The table below lists the Poisson's ratio and band gap of 13 crystals of three elements, all calculated with PBEsol in VASP 6.6.1.

```
crystal,structure,Poisson's ratio,band gap (eV)
TaAu3S4,P-43m,0.28,0.4
Ge2SeS,R-3m,0.20,0.0
Y4SbP3,Pm-3m,0.23,0.0
AlB2N3,Cmc2_1,0.21,4.8
AlIn2P3,Imm2,0.29,1.3
Sc3InN4,I4/mmm,0.22,0.5
Cs3NaCl4,Pm-3m,0.30,4.1
LiTiO2,P4/mmm,0.24,0.0
LiAuI2,R3m,0.39,0.5
Hf2PC,P-3m1,0.31,0.0
Th2ZrO6,P-3m1,0.30,3.9
ZrNiSi4,R-3m,0.27,0.0
In2Ni6C,Fm-3m,0.36,0.0
```

No obvious pattern links the band gap of these crystals to their Poisson's ratio. Of the crystals listed, LiAuI2 has the highest Poisson's ratio, at 0.39, whilst Ge2SeS has the lowest, at 0.20.

Expect the PBEsol band gaps to fall short of measured values, as they usually do.